Calculated electron mean free path at 300 K and formation energy of crystals of space group P-3m1

We calculated the electron mean free path at 300 K and formation energy of 14 crystals of space group P-3m1 with r2SCAN, using the unnamed plane-wave code, and collected the results in the table below. The mean atomic mass column is derived from the formula alone and is not part of the computed results.

| crystal | electron mean free path at 300 K (nm) | formation energy (eV/atom) | mean atomic mass (u) |
|---|---|---|---|
| Al3Pt2 | 30.5 | −1.0878 | 94.2 |
| TiAg | 2.0 | 0.0588 | 77.9 |
| Lu3Sb2S | 7.3 | −1.4701 | 133.4 |
| Ru3Si2 | 2.4 | −0.3503 | 71.9 |
| TiAl | 3.2 | −0.1624 | 37.4 |
| TiPdTe4 | 6.5 | −0.5535 | 110.8 |
| Al3NiRu2 | 41.9 | −0.7801 | 57.0 |
| In3Ir2 | 7.0 | −0.2251 | 145.8 |
| Al3Ni2Rh | 12.2 | −0.7986 | 50.2 |
| In3Au2 | 7.2 | −0.2252 | 147.7 |
| Zr2TiN3 | 3.9 | −1.9031 | 45.4 |
| TiNbAlC | 12.1 | −0.7313 | 44.9 |
| VWC2 | 2.8 | −0.1451 | 64.7 |
| VMoC2 | 1.8 | −0.1547 | 42.7 |

Broadly speaking, the crystals whose electron mean free path at 300 K is longer are the ones whose formation energy is lower. The trend does not hold for TiNbAlC and Zr2TiN3. The electron mean free path at 300 K is 12.1 nm for TiNbAlC and 3.9 nm for Zr2TiN3, while the formation energy is −0.7313 eV/atom for TiNbAlC, which is higher than the −1.9031 eV/atom of Zr2TiN3. The 5 crystals that contain aluminium have a mean electron mean free path at 300 K of 20.0 nm, compared with 4.5 nm for the others.